**Table of shear modulus and transverse speed of sound for elemental crystals**

We calculated the shear modulus and transverse speed of sound of 9 elemental crystals with LDA as implemented in SIESTA 5.4.2, and the values are collected in the table.

```
crystal  structure  shear modulus (GPa)  transverse speed of sound (km/s)
Ge        P6_3/mmc                 47.4                             2.991
Se          P3_121                 27.9                             2.239
Si            Cmcm                 46.2                             4.611
Sb            R-3m                 31.4                             2.152
As           Pm-3m                 41.3                             2.568
C          diamond                536.1                            12.291
Sb             hcp                 20.5                             1.716
Sn          I4/mmm                 13.1                             1.322
Re             fcc                206.5                             3.099
```

The shear modulus ranged from 13.1 GPa for Sn to 536.1 GPa for C. When the crystals were compared pairwise, the one with the higher shear modulus usually also had the higher transverse speed of sound. An exception was Ge, whose shear modulus of 47.4 GPa exceeded the 46.2 GPa of Si, while its transverse speed of sound of 2.991 km/s was lower than the 4.611 km/s of Si.